# Calculated density of states near the Fermi level, distance to the site's neighbours, change in volume per atom and substitution energy for point defects in crystals that contain mercury

The table lists density of states near the Fermi level, distance to the site's neighbours, change in volume per atom and substitution energy for 9 point defects in crystals that contain mercury, all calculated with r2SCAN in the unnamed plane-wave code.

```
crystal     crystal structure                                                              defect  DOS within 0.4 eV of the Fermi level (states/eV per atom)  mean distance to neighbours (Å)  change in volume (%)  substitution energy (eV)
KHg2                     Imma                                          Sr-doped, cell of 24 atoms                                                        0.5                             3.79                 −2.07                      −0.5
Ag5HgSn2                   Pm                                          Cd-doped, cell of 32 atoms                                                        0.2                             2.99                 −0.86                      −0.5
Ac4LiHgGe2               R-3m                                          Zn-doped, cell of 32 atoms                                                        0.8                             3.29                 −0.72                       0.4
LaHg                   P4/mmm   Zn-doped, +3% biaxial strain in the (001) plane, cell of 32 atoms                                                        1.1                             3.56                 −0.42                       0.5
SrHg                CsCl type                                          Ga-doped, cell of 32 atoms                                                        0.6                             3.40                 −0.32                       0.3
HgPt5P                 P4/mmm                                          Au-doped, cell of 28 atoms                                                        0.4                             2.90                  0.46                       0.1
HgPt2Se3                P-3m1                                          Ga-doped, cell of 36 atoms                                                        0.2                             2.54                  0.81                       0.5
LaHg2                  P6/mmm  Sr-doped, −3% biaxial strain in the (0001) plane, cell of 36 atoms                                                        0.7                             3.53                  0.86                       0.0
Cd5HgO6                  C2/m                                          Au-doped, cell of 36 atoms                                                        0.1                             2.29                  1.71                       3.3
```

- Of all entries, Zn-doped LaHg comes out with the highest density of states near the Fermi level (1.1 states/eV per atom) and Au-doped Cd5HgO6 with the lowest density of states near the Fermi level (0.1 states/eV per atom).
- As a rule, though with exceptions, the distance to the site's neighbours is larger in crystals whose density of states near the Fermi level is higher.
- Compared with Sr-doped KHg2, Zn-doped Ac4LiHgGe2 has a higher density of states near the Fermi level, 0.8 states/eV per atom against 0.5 states/eV per atom, and nevertheless a smaller distance to the site's neighbours, 3.29 Å against 3.79 Å.

The defects are neutral, and their energies are for atoms exchanged with the pure elements.